The elastic constant C13, shear modulus and mean nearest-neighbour distance of 8 crystals of 5 elements are given below. These values come from calculations with PET-MAD-S 1.6 in UPET 0.3.1. The mean atomic masses require no calculation. They are taken from the formulas.

| crystal | structure | mean atomic mass (u) | C13 (GPa) | shear modulus (GPa) | mean nearest-neighbour distance (Å) |
|---|---|---|---|---|---|
| AlGaIn2Sn8P4 | P-6m2 | 87 | 36.77 | 13.56 | 2.8255 |
| Al3GaIn4Sb4As4 | R3m | 87 | 28.42 | 25.75 | 2.5542 |
| Li2TaNbN2Cl2 | P-6m2 | 48 | 12.71 | 39.75 | 2.2683 |
| CuAgHgGeS4 | I-4 | 72 | 53.86 | 19.93 | 2.3342 |
| ScAlIn4As2N4 | P3m1 | 61 | 77.81 | 29.68 | 2.2183 |
| Al2GaInBP5 | R3m | 40 | 42.78 | 48.36 | 2.2730 |
| ZnCdSnPbAs4 | I-4 | 100 | 43.92 | 25.13 | 2.5446 |
| NaLiTaVO6 | R3 | 36 | 70.64 | 45.15 | 1.8752 |

Look at the column for the shear modulus. Its largest entry, 48.36 GPa, is that of Al2GaInBP5. Its smallest entry, 13.56 GPa, is that of AlGaIn2Sn8P4. A tendency appears when we sort by the mean atomic mass. As the mean atomic mass becomes higher, the shear modulus mostly becomes lower. Al3GaIn4Sb4As4 and CuAgHgGeS4 run against this tendency. Although Al3GaIn4Sb4As4 has the higher mean atomic mass (87 u, compared with 72 u for CuAgHgGeS4), its shear modulus of 25.75 GPa is higher than the 19.93 GPa of CuAgHgGeS4.